## Crystals of four elements: degree of spin polarisation near the Fermi level and net spin moment per atom

Below are degree of spin polarisation near the Fermi level and net spin moment per atom for 16 crystals of four elements. The values come from revPBE calculations run in SIESTA. Geometries were taken from PBE relaxations done before these calculations.

| crystal | structure | degree of spin polarisation (%) | net moment per atom (μB) |
|---|---|---|---|
| K2RuBr3Cl3 | R3m | 100.0 | 0.222 |
| Sc2MnFeO6 | R3 | 96.8 | 0.701 |
| Ba2CaOsO6 | Fm-3m | 80.5 | 0.185 |
| Sc2Fe2N3Cl3 | P-6m2 | 72.3 | 0.698 |
| MnFeBi2O6 | R3 | 70.7 | 0.726 |
| MnIn2FeO6 | R3 | 70.5 | 0.719 |
| Sc2Mn2N3Cl3 | P-6m2 | 65.4 | 0.689 |
| HfCr2AlN4 | P2/m | 49.3 | 0.637 |
| La2TiFeO6 | P4/mmm | 44.9 | 0.333 |
| Cr2FeSnC | P4/mmm | 41.1 | 0.784 |
| FeCo2NiB4 | Pm | 26.4 | 0.045 |
| VGaSnC | P3m1 | 24.4 | 0.098 |
| VInSnC | P3m1 | 23.3 | 0.281 |
| Mn3Zn2Cr3C2 | P4mm | 17.0 | 1.190 |
| Ti2FeSnC | P4/mmm | 3.9 | 0.402 |
| Mn3Zn2Cr3C2 | P-4m2 | 0.6 | 1.217 |

Of all entries, Mn3Zn2Cr3C2 (P-4m2) shows the largest net spin moment per atom (1.217 μB) and FeCo2NiB4 the smallest (0.045 μB). Across these crystals, degree of spin polarisation near the Fermi level does not follow net spin moment per atom in any clear way. Mean net spin moment per atom: 0.957 μB for the 4 crystals that contain chromium, 0.425 μB for the others.

Such calculations leave open whether all of these crystals can be made. Some of them exist only on paper.